### Band gaps of crystals that contain selenium

The following table summarizes the band gaps of 6 crystals that contain selenium, as calculated with Quantum ESPRESSO at the rVV10 level. The crystal structures had been relaxed beforehand with r2SCAN+rVV10. The mean atomic mass in the table is not a result of the calculations but follows directly from the chemical formula.

| crystal | structure | band gap (eV) | mean atomic mass (u) |
|---|---|---|---|
| Ge2SeS | Pmn2_1 | 0.985 | 64 |
| Ge4Se3S | Pm | 0.923 | 70 |
| Sn4Se3S | Pm | 0.635 | 93 |
| Ge2Sn2Se3S | Pm | 0.545 | 81 |
| GeBi2Se4 | R3m | 0.279 | 115 |
| Pb2SeS | P4/nmm | 0.253 | 131 |

A higher mean atomic mass is generally accompanied by a smaller band gap, although the trend is not strict. This tendency does not hold for Sn4Se3S and Ge2Sn2Se3S. Although Sn4Se3S has the higher mean atomic mass of the two (93 u against 81 u), its band gap, 0.635 eV, is larger than that of Ge2Sn2Se3S, 0.545 eV. The largest band gap in the table is found for Ge2SeS (0.985 eV), and the smallest for Pb2SeS (0.253 eV).